# Table of defect formation energy, outward shift of the neighbours and gap between filled and empty levels for point defects in crystals that contain oxygen

This table contains 7 point defects in crystals that contain oxygen. For each, the defect formation energy, outward shift of the neighbours and gap between filled and empty levels were calculated with r2SCAN in VASP.

| crystal | crystal structure | defect | defect formation energy (eV) | mean outward shift of neighbours (Å) | gap between filled and empty levels (eV) |
|---|---|---|---|---|---|
| Si3SnO8 | Cmmm | O vacancy (next to 2 Si and 1 Sn), cell of 23 atoms | 5.1 | -0.09 | 3.33 |
| HfTiO4 | P2_1 | Hf-on-Ti antisite, cell of 24 atoms | -1.7 | 0.06 | 3.24 |
| Mg3ZnS3O | Amm2 | Mg-on-Zn antisite, cell of 32 atoms | -1.1 | 0.06 | 2.85 |
| GaInO3 | R3c | Ga-on-In antisite, cell of 40 atoms | -0.3 | -0.12 | 2.35 |
| TiO2 | rutile | O vacancy, cell of 23 atoms | 0.4 | 0.31 | 0.02 |
| K6Si2O7 | P2_1/c | K vacancy (site 2 of 3), cell of 29 atoms | 3.6 | 0.16 | 0.00 |
| YVO4 | I4_1/amd | Y vacancy, cell of 35 atoms | 17.0 | 0.08 | 0.00 |

In most cases, a larger outward shift of the neighbours goes with a smaller gap between filled and empty levels. The Hf-on-Ti antisite in HfTiO4 and the Ga-on-In antisite in GaInO3 depart from this tendency. The outward shift of the neighbours of the Hf-on-Ti antisite in HfTiO4 is larger (0.06 Å against -0.12 Å), but its gap between filled and empty levels is larger (3.24 eV against 2.35 eV). The outward shift of the neighbours ranges from -0.12 Å for the Ga-on-In antisite in GaInO3 to 0.31 Å for the O vacancy in TiO2. Each defect is neutral, and its energy assumes that atoms are exchanged with the pure elements.